The table below lists the Fermi velocity, basal-plane product of resistivity and mean free path and c-axis Drude plasma energy of 9 crystals that contain copper, as calculated with r2SCAN in VASP. Unlike the other columns, the mean atomic mass was not calculated but derived from the formula.

```
crystal           mean Fermi velocity (×10⁵ m/s)  mean atomic mass (u)  basal-plane product of resistivity and mean free path (×10⁻¹⁶ Ω m²)  c-axis Drude plasma energy (eV)
HfTaCu2 (P-6m2)                            3.032                   122                                                                  8.9                             4.27
TaCuRhRu (P4mm)                            4.122                   112                                                                 13.2                             3.41
Cu2AgAu (I4/mmm)                          11.695                   108                                                                  8.3                             8.58
Cu2AgPt (I4/mmm)                           9.339                   108                                                                 12.3                             7.20
Cu2Ir (I4/mmm)                             3.958                   106                                                                  5.3                             3.73
LaCu2 (P6/mmm)                             5.622                    89                                                                 10.0                             4.40
Cu2AgSn (P-6m2)                            9.890                    88                                                                  8.1                             8.19
Al2CuIr (P4/mmm)                           7.361                    77                                                                 17.4                             6.59
Al2CuAg (P3m1)                             8.733                    56                                                                 11.3                             6.44
```

Of the crystals in the table, Cu2AgAu has the highest c-axis Drude plasma energy, at 8.58 eV, and TaCuRhRu the lowest, at 3.41 eV. Crystals with a higher c-axis Drude plasma energy tend to have a higher Fermi velocity as well, although the relation is not strict.

HfTaCu2 and TaCuRhRu form an exception: the higher c-axis Drude plasma energy belongs to HfTaCu2 (4.27 eV, compared with 3.41 eV), whereas its Fermi velocity (3.032 ×10⁵ m/s) is lower than that of TaCuRhRu (4.122 ×10⁵ m/s). For the 4 entries that contain silver, the mean c-axis Drude plasma energy amounts to 7.60 eV, as against 4.48 eV for the remainder.